**Debye temperature and Poisson's ratio of crystals of three elements**

The table below lists the Debye temperature and Poisson's ratio of 10 crystals of three elements, all calculated with PBE in the unnamed code.

| crystal | structure | elastic Debye temperature (K) | Poisson's ratio |
|---|---|---|---|
| Ge3Se2S | Immm | 344.8 | 0.201 |
| Ga3InSb4 | Amm2 | 225.2 | 0.254 |
| BaAl4Si3 | P4/mmm | 264.4 | 0.348 |
| LiZnAs | half-Heusler | 373.2 | 0.202 |
| Al3GaO6 | R3 | 842.1 | 0.260 |
| AlGa5As6 | R3 | 330.4 | 0.235 |
| Zr3Hf3N8 | Imm2 | 466.4 | 0.312 |
| ZrIn3N4 | Pm-3m | 408.1 | 0.325 |
| CdHg2Te3 | P3m1 | 138.3 | 0.334 |
| MgCo2O4 | Pmmn | 459.6 | 0.375 |

For these crystals, the Poisson's ratio and the Debye temperature appear to be unrelated. The highest Poisson's ratio in the table belongs to MgCo2O4 (0.375), the lowest to Ge3Se2S (0.201).